## Mean nearest-neighbour distance and density of crystals of space group R3m

Here we look at 11 crystals of space group R3m. Their mean nearest-neighbour distance and density were calculated in GPAW with LDA, and the table below shows the results. Keep in mind that the mean atomic mass needs no calculation at all: the formula alone determines it.

```
crystal     mean atomic mass (u)  mean nearest-neighbour distance (Å)  density (g/cm³)
LaB3C3                        30                                1.670             5.14
Si6SnC                        37                                2.145             3.40
VCu3Se3S                      64                                2.257             5.41
GaS                           51                                2.326             4.07
CdZnS2                        60                                2.340             4.77
Zn4CdSe2S3                    63                                2.343             5.04
GaTlAsP                       95                                2.428             6.51
Hg2SeS                       128                                2.546             8.08
Mg2TeSe                       64                                2.598             3.71
GeSn3Te4                     117                                2.938             6.68
GePbTe2                      134                                2.986             7.80
```

The mean nearest-neighbour distance ranges from 1.670 Å for LaB3C3 up to 2.986 Å for GePbTe2. If you plot the mean nearest-neighbour distance against the mean atomic mass, most points follow a rising trend, so a higher mean atomic mass usually means a larger mean nearest-neighbour distance. Not every pair follows the trend. Compare VCu3Se3S and CdZnS2: the mean atomic mass is 64 u for VCu3Se3S and 60 u for CdZnS2, while the mean nearest-neighbour distance is 2.257 Å and 2.340 Å, so here the mean nearest-neighbour distance is smaller for the crystal whose mean atomic mass is higher. The densities from LDA are usually slightly too high, since the volumes it gives are slightly smaller than measured.